Listed below are 19 point defects in crystals that contain oxygen with their maximum gap near the Fermi level and maximum atomic spin moment, calculated in SIESTA at the revPBE level. Before these calculations, all structures had been relaxed with PBEsol.

```
crystal,crystal structure,defect,max. gap near the Fermi level (eV),max. spin moment of an atom (μB)
V2AlAuO7,C2,"Zr-doped, cell of 33 atoms",0.96,0.44
BaZrO3,I4/mcm,8.33% N,1.89,0.74
LiTaO3,R3c,"Ta vacancy, cell of 39 atoms",2.26,1.01
MoPO5,P4/n,"Sn-doped, cell of 28 atoms",2.14,0.58
SrAl4O7,C2/c,"Al vacancy (site 2 of 2), cell of 23 atoms",3.69,0.79
LuBO3,R-3c,16.7% Cl,2.58,0.39
Cd2SnO4,Imma,"Cd vacancy (6-fold site), cell of 27 atoms",0.27,0.26
MgZnO2,P-4m2,"Mg vacancy, cell of 31 atoms",2.09,0.34
NaHO,P2_1/m,"25% F, +0.75% biaxial strain in the (010) plane",2.60,0.57
ZrHf2TiO8,Pm,"In-doped, cell of 24 atoms",2.91,0.35
ZrHf3O8,Pmm2,"In-doped, cell of 24 atoms",4.06,0.13
Si2N2O,Cmc2_1,"F-doped, cell of 30 atoms",3.93,0.23
CsLiMoO4,F-43m,"Pb-doped, cell of 28 atoms",3.66,0.14
TaSbO5,Pm,"N-doped, cell of 28 atoms",1.33,0.81
SiO2,P4_12_12,"Cu interstitial, cell of 25 atoms",1.22,0.48
TiO2,P4_2/mnm,"Ti vacancy, cell of 23 atoms",1.72,0.75
K3Mo2IO7,P6_3/mmc,"Nb-doped, cell of 26 atoms",1.97,0.47
YAl3O6,R3,"Al vacancy (site 2 of 3), cell of 39 atoms",4.83,0.39
Ba2TaAlO6,P4/mmm,"Al vacancy, cell of 39 atoms",1.10,0.35
```

- The maximum atomic spin moment and the maximum gap near the Fermi level appear unrelated in these data.
- The mean maximum atomic spin moment is 0.72 μB among the 3 crystals that contain tantalum and 0.44 μB among the others.
- Of all entries, the Ta vacancy in LiTaO3 has the largest maximum atomic spin moment (1.01 μB) and In-doped ZrHf3O8 the smallest maximum atomic spin moment (0.13 μB).